**Surface energy, work function and density of states near the Fermi level for films that contain silicon: calculated values**

For 9 films that contain silicon, we calculated surface energy, work function and density of states near the Fermi level with PBEsol as implemented in GPAW, and the results are collected below.

| crystal | crystal structure | film | surface energy (J/m²) | work function (eV) | DOS within 0.2 eV of the Fermi level (states/eV per atom) |
|---|---|---|---|---|---|
| CoNi2Si6(110) | Immm | 12.3 Å | 1.4 | 4.935 | 0.194 |
| WMoSi4(110) | Cmme | 5.9 Å | 2.7 | 4.889 | 0.541 |
| CoNiSi3Ge(11-20) | R3m | 5.7 Å | 1.6 | 4.883 | 0.613 |
| Ni2SiGe(010) | P2_1/m | 8.4 Å | 1.9 | 4.772 | 0.409 |
| Ru2Si(001) | Pnma | 11.1 Å | 2.7 | 4.685 | 0.844 |
| TiSi(001) | Pnma | 5.0 Å | 2.6 | 4.363 | 1.221 |
| AlMoSi(0001) | P3_212 | 11.0 Å | 2.3 | 4.161 | 0.653 |
| Ti2SiGe(100) | Pmn2_1 | 7.3 Å | 1.9 | 3.984 | 0.722 |
| TiSiGe(110) | C2/c | 7.6 Å | 2.1 | 3.451 | 0.631 |

At one end of the work function range we find CoNi2Si6(110) with 4.935 eV, and at the other end TiSiGe(110) with 3.451 eV. For most of these crystals, a larger work function goes along with a lower density of states near the Fermi level.

The tendency does not hold for Ru2Si(001) compared with TiSiGe(110). Although the work function of Ru2Si(001) is larger, at 4.685 eV against 3.451 eV, its density of states near the Fermi level of 0.844 states/eV per atom is higher than the 0.631 states/eV per atom of TiSiGe(110). Among the crystals that contain titanium, 3 in number, the mean work function is 3.933 eV. For the other crystals it is 4.721 eV. For CoNi2Si6(110) the work function is 4.935 eV, for CoNiSi3Ge(11-20) it is 4.883 eV, which is nearly the same. The density of states near the Fermi level, however, is 0.194 states/eV per atom for CoNi2Si6(110) and 0.613 states/eV per atom for CoNiSi3Ge(11-20).